The table lists the minimum direct gaps of 8 crystals that contain tin, as calculated with PBE0@PBE in GPAW 26.7.0. The structures entering these calculations were taken from an earlier relaxation with PBEsol. The mean atomic masses are obtained from the formulas, not from the calculations.

```
crystal    structure  mean atomic mass (u)  minimum direct gap (eV)
Rb2SnBr6       Fm-3m                 85.45                     2.98
HfSnS4            Pc                 70.91                     1.69
BaZr2SnO6     P4/mmm                 53.45                     4.74
ZrSn3O8        I-42m                 47.95                     4.32
LiInSn2O6       Pmm2                 45.52                     3.19
MgSnO2        P2_1/m                 43.75                     3.90
Si2SnO6           C2                 30.10                     6.21
CaSnB2O6         R-3                 27.64                     6.92
```

Of all crystals listed, CaSnB2O6 has the largest minimum direct gap (6.92 eV), while HfSnS4 has the smallest (1.69 eV). On the whole, a larger minimum direct gap goes together with a lower mean atomic mass in this table. One exception concerns BaZr2SnO6 and LiInSn2O6. The minimum direct gap is larger for BaZr2SnO6 (4.74 eV) than for LiInSn2O6 (3.19 eV), while the mean atomic mass of BaZr2SnO6, at 53.45 u, is higher than that of LiInSn2O6, at 45.52 u.